Calculated Young's modulus, elastic constant C44, maximum zone-centre phonon frequency without LO shift and lattice parameter a for crystals of space group Pm-3 that contain molybdenum

The table below lists the Young's modulus, elastic constant C44, maximum zone-centre phonon frequency without LO shift and lattice parameter a of 10 crystals of space group Pm-3 that contain molybdenum, calculated with PET-OMAD-S in UPET.

```
crystal  Young's modulus (GPa)  C44 (GPa)  max. phonon at Γ, no LO shift (cm⁻¹)  a (Å)
Mo6SnAs                    296      94.26                                   259   4.99
InMo6As                    301      96.43                                   260   4.98
PtIrMo6                    259      70.68                                   255   4.95
GaMo6Bi                    284      90.24                                   248   5.03
GaMo6As                    316     102.62                                   280   4.91
PtMo6Si                    342     110.84                                   318   4.91
TiPtMo6                    275      84.58                                   275   4.97
PtRhMo6                    246      66.59                                   249   4.94
GaMo6Sb                    316     103.28                                   258   4.99
GaMo6P                     326     104.87                                   298   4.86
```

The Young's modulus and the maximum zone-centre phonon frequency without LO shift tend to rise together: where the Young's modulus is higher, the maximum zone-centre phonon frequency without LO shift is usually higher too. Compare GaMo6Sb and TiPtMo6: the Young's modulus is 316 GPa for GaMo6Sb and 275 GPa for TiPtMo6, so GaMo6Sb has the higher Young's modulus. Its maximum zone-centre phonon frequency without LO shift, however, is lower: 258 cm⁻¹ against 275 cm⁻¹. In the series GaMo6P 298 cm⁻¹, GaMo6As 280 cm⁻¹, GaMo6Sb 258 cm⁻¹, GaMo6Bi 248 cm⁻¹, one element moves down a group of the periodic table, and the maximum zone-centre phonon frequency without LO shift falls at each step.